Calculated Fermi velocities of crystals that contain nickel

Calculations with r2SCAN in GPAW 26.7.0 were made for 9 crystals that contain nickel, and the Fermi velocities obtained from them are listed below. All structures used here had first been relaxed with PBE. The mean atomic mass listed in the table followed from the formula alone, not from the calculations.

```
crystal           mean atomic mass (u)  mean Fermi velocity (×10⁵ m/s)
NiCu (I4_1/amd)                   61.1                           2.059
TaMnAlNi (F-43m)                  80.4                           3.013
AlNi3 (Fm-3m)                     50.8                           3.060
AlFeNiPt (F-43m)                  84.2                           3.502
NiCuPt2 (P-6m2)                  128.1                           3.839
NiAg (R-3m)                       83.3                           3.928
NiCu (R-3m)                       61.1                           4.019
Ni2AgSn (F-43m)                   86.0                           5.911
AlNi (P4/mmm)                     42.8                           7.415
```

The mean atomic mass and the Fermi velocity did not show any clear connection here. The highest Fermi velocity in the table was that of AlNi, 7.415 ×10⁵ m/s, and the lowest was that of NiCu (I4_1/amd), 2.059 ×10⁵ m/s.